The density and volume per atom shown here for 10 crystals that contain nickel come from PBEsol calculations run in GPAW. The mean atomic mass column comes straight from the chemical formula, not from the calculations.

| crystal | structure | mean atomic mass (u) | density (g/cm³) | volume per atom (Å³) |
|---|---|---|---|---|
| NiPdPt2Si2 | P-4m2 | 101.9 | 11.623 | 14.56 |
| Ni6Cu2PdSn3 | P-3m1 | 78.5 | 9.963 | 13.08 |
| NiPd2MoGe2 | P-4m2 | 85.5 | 9.751 | 14.55 |
| Ti7NiSi8 | Cm | 38.7 | 4.487 | 14.31 |
| CoNi2Sn | Heusler | 73.8 | 9.743 | 12.57 |
| Ni3Te2 | P2_1/m | 86.3 | 8.608 | 16.64 |
| NiIr2Si6 | Immm | 68.0 | 7.763 | 14.54 |
| CoNi3Si8 | Cmmm | 38.3 | 4.943 | 12.87 |
| Ni3SeO6 | R3 | 35.1 | 6.069 | 9.60 |
| Ti2NiPtSi4 | Pm | 57.7 | 6.607 | 14.51 |

The volume per atom ranges from 9.60 Å³ for Ni3SeO6 up to 16.64 Å³ for Ni3Te2. The volume per atom and the mean atomic mass mostly move together, so a larger volume per atom usually means a higher mean atomic mass.

Ti7NiSi8 and CoNi2Sn go against the trend. With 14.31 Å³ against 12.57 Å³, Ti7NiSi8 has the larger volume per atom, yet its mean atomic mass of 38.7 u is lower than the 73.8 u of CoNi2Sn. The same happens with NiIr2Si6 and Ni6Cu2PdSn3: NiIr2Si6 has the larger volume per atom, 14.54 Å³ versus 13.08 Å³, while its mean atomic mass is lower, 68.0 u versus 78.5 u. The volume per atom hardly tells Ni6Cu2PdSn3 and CoNi3Si8 apart (13.08 Å³ against 12.87 Å³). The mean atomic mass does, with 78.5 u against 38.3 u.